Computed density and mean nearest-neighbour distance for a set of crystals that contain manganese

The density and mean nearest-neighbour distance in this table belong to 10 crystals that contain manganese and result from calculations with PET-OMat-S in UPET 0.3.1. The formula alone fixes the mean atomic mass, so this column does not come from the calculations.

| crystal | density (g/cm³) | mean atomic mass (u) | mean nearest-neighbour distance (Å) |
|---|---|---|---|
| MnCdSe2 (P3m1) | 4.86 | 81 | 2.5841 |
| Mn6SiGe (P4/mmm) | 7.46 | 54 | 2.5418 |
| SrMn2Si2 (P4mm) | 3.70 | 51 | 2.4930 |
| MnFeCo2Ni4 (Pmm2) | 8.66 | 58 | 2.4805 |
| MnCu2SnSe4 (I-42m) | 5.30 | 77 | 2.4706 |
| MnGa2S4 (I-4) | 3.43 | 46 | 2.3240 |
| MnZnO2 (C2/m) | 5.83 | 38 | 2.2016 |
| Mn9Cu3CN2 (P-3m1) | 7.19 | 48 | 2.0672 |
| MnNiO3 (R-3) | 5.42 | 32 | 1.9432 |
| Li2MnSiO4 (I-42m) | 3.09 | 20 | 1.7937 |

You can see a tendency for the mean nearest-neighbour distance to be larger where the mean atomic mass is higher. MnCu2SnSe4 and Mn6SiGe go against the tendency. The mean atomic mass of MnCu2SnSe4 is higher (77 u, compared with 54 u), and still its mean nearest-neighbour distance is smaller: 2.4706 Å compared with 2.5418 Å. MnCdSe2 has the largest mean nearest-neighbour distance in the table, 2.5841 Å, and Li2MnSiO4 has the smallest, 1.7937 Å.